### Table of longitudinal speed of sound and Debye temperature for crystals that contain bromine

The table lists 11 crystals that contain bromine with their longitudinal speed of sound and Debye temperature. We calculate all values with PET-OMat-S in UPET 0.3.1.

\begin{tabular}{lrr}
\hline
crystal & longitudinal speed of sound (km/s) & elastic Debye temperature (K) \\
\hline
Cs2Ag2IBr5 (Fmm2) & 1.9 & 94.20 \\
Cs2NiBrCl5 (I4mm) & 2.2 & 117.21 \\
CsPbBr3 (cubic perovskite) & 2.6 & 126.78 \\
RbPbBr3 (cubic perovskite) & 2.6 & 128.41 \\
Cs2Pb2BrCl5 (Cmmm) & 2.8 & 135.16 \\
CsCdBr3 (cubic perovskite) & 3.0 & 161.10 \\
Cu3BrCl2 (Immm) & 3.7 & 180.28 \\
Y2ZnP2Br2 (R3m) & 3.6 & 186.94 \\
Li6VBr7Cl (I4mm) & 3.4 & 233.35 \\
Li6VBr4Cl4 (I4/mmm) & 3.9 & 274.63 \\
Ca2PBr (R-3m) & 4.6 & 293.10 \\
\hline
\end{tabular}

The longitudinal speed of sound and the Debye temperature tend to rise together. A higher longitudinal speed of sound usually goes with a higher Debye temperature. Li6VBr7Cl has a longitudinal speed of sound of 3.4 km/s and a Debye temperature of 233.35 K. Cu3BrCl2 has a higher longitudinal speed of sound, 3.7 km/s. Its Debye temperature, 180.28 K, is nonetheless lower. This pair goes against the trend. The mean longitudinal speed of sound is 2.5 km/s for the 5 crystals that contain caesium and 3.6 km/s for all others. Calculations like these leave open whether each crystal can actually be made. A few may exist only on paper.